**Values of change in volume per atom and distance to the site's neighbours for point defects in crystals that contain indium**

With PET-OMat-S in UPET, the change in volume per atom and distance to the site's neighbours were calculated for 16 point defects in crystals that contain indium, and the table collects the results.

| crystal | crystal structure | defect | change in volume (%) | mean distance to neighbours (Å) |
|---|---|---|---|---|
| InS | Pnnm | 12.5% As | −0.8 | 2.6434 |
| In2PN | P-4m2 | Si-doped, cell of 32 atoms | 0.5 | 2.5633 |
| InN | wurtzite | Ga-doped, cell of 36 atoms | −1.6 | 2.0128 |
| Ca2In8Ag | P4/mmm | Ge-doped, cell of 44 atoms | −0.7 | 3.3191 |
| AlGa2In3P6 | P3m1 | Pb-doped, cell of 36 atoms | 2.2 | 2.6982 |
| ScInSe3 | P6_3/mmc | 16.7% Cl | −1.0 | 2.5262 |
| Al3Ga2InN6 | Cm | Ge-doped, cell of 36 atoms | −0.2 | 1.9051 |
| AlGa2InP4 | P-42m | Hg-doped, cell of 32 atoms | 1.4 | 2.5579 |
| GaInAsP | I2_12_12_1 | Se-doped, cell of 32 atoms | 0.6 | 2.6723 |
| GaInSb2 | R3m | Si-doped, cell of 28 atoms | −1.6 | 2.6422 |
| AlGa4InN6 | Cm | C-doped, cell of 36 atoms | 0.8 | 1.9807 |
| In2AsP | P3m1 | 11.1% Ge | 0.8 | 2.6300 |
| Mg2InSn | Cmmm | 12.5% Pb | 3.9 | 3.3367 |
| InAs | rock salt | 12.5% Si | −0.3 | 2.8523 |
| YGa4InN6 | Cm | 5.56% C | 0.5 | 2.1403 |
| InRu | CsCl type | Sc-doped, cell of 32 atoms | −0.1 | 2.8302 |

No evident pattern links the distance to the site's neighbours to the change in volume per atom among these crystals. The distance to the site's neighbours hardly separates ScInSe3 with 16.7% Cl from Hg-doped AlGa2InP4, at 2.5262 Å and 2.5579 Å, while the change in volume per atom does, at −1.0 % and 1.4 %.